Band gaps of crystals that contain indium

This table holds band gaps for 11 crystals that contain indium. The values come from HISS calculations run in the unnamed plane-wave code. The geometries were taken from an earlier relaxation with r2SCAN. The column for mean atomic mass is taken from the formula, not from the calculations.

```
crystal             mean atomic mass (u)  band gap (eV)
Al3InN4 (Amm2)                      31.5            4.0
InP (zinc blende)                   72.9            1.8
In3Ni2Ag (Cmmm)                     95.0            0.0
In3Ni2Au (Cmmm)                    109.8            0.0
InPt3 (Cu3Au type)                 175.0            0.0
Al2In2SbP3 (Amm2)                   62.3            1.6
AlInO3 (R32)                        38.0            5.3
Al3InSb4 (Amm2)                     85.4            1.7
GaInO3 (P6_3/mmc)                   46.5            4.4
GaInO3 (R32)                        46.5            4.5
LuAl2InO6 (P4/mmm)                  44.0            1.7
```

- Crystals with a higher mean atomic mass mostly have a smaller band gap.
- The tendency does not hold for GaInO3 (R32) and Al3InN4. The mean atomic mass of GaInO3 (R32) is higher, at 46.5 u against 31.5 u, but its band gap is larger: 4.5 eV against 4.0 eV.
- Of the crystals in the table, 4 contain oxygen. Their mean band gap is 4.0 eV, and that of the others is 1.3 eV.